Below are calculated values of the net spin moment per atom and mean nearest-neighbour distance for 6 films with (010) faces. The method is LDA, and the program is VASP.

```
crystal           crystal structure                    film  net moment per atom (μB)  mean nearest-neighbour distance (Å)
MnNiP(010)                     Pnma                   3.4 Å                     0.983                                2.217
Li2CuO2(010)                   Immm                   3.6 Å                     0.196                                1.843
FeCoNi(010)                    Imm2                   8.7 Å                     1.520                                2.394
Li3CrAlCoO6(010)                  –  8 Å, Cr at the surface                     0.250                                1.884
Li3AlFeCoO6(010)                  –  8 Å, Fe at the surface                     0.344                                1.885
Li3AlCoNiO6(010)                  –  8 Å, Ni at the surface                     0.083                                1.884
```

Crystals with a larger mean nearest-neighbour distance mostly have a larger net spin moment per atom as well. There are exceptions. The tendency fails for Li3AlCoNiO6(010) and Li2CuO2(010). Of the two, Li3AlCoNiO6(010) has the larger mean nearest-neighbour distance, with 1.884 Å against 1.843 Å. But the net spin moment per atom of Li3AlCoNiO6(010) is smaller: 0.083 μB against 0.196 μB.

The net spin moment per atom ranges from 0.083 μB for Li3AlCoNiO6(010) to 1.520 μB for FeCoNi(010). Among the crystals, 3 contain aluminium. Their mean net spin moment per atom is 0.226 μB, against 0.900 μB for the rest.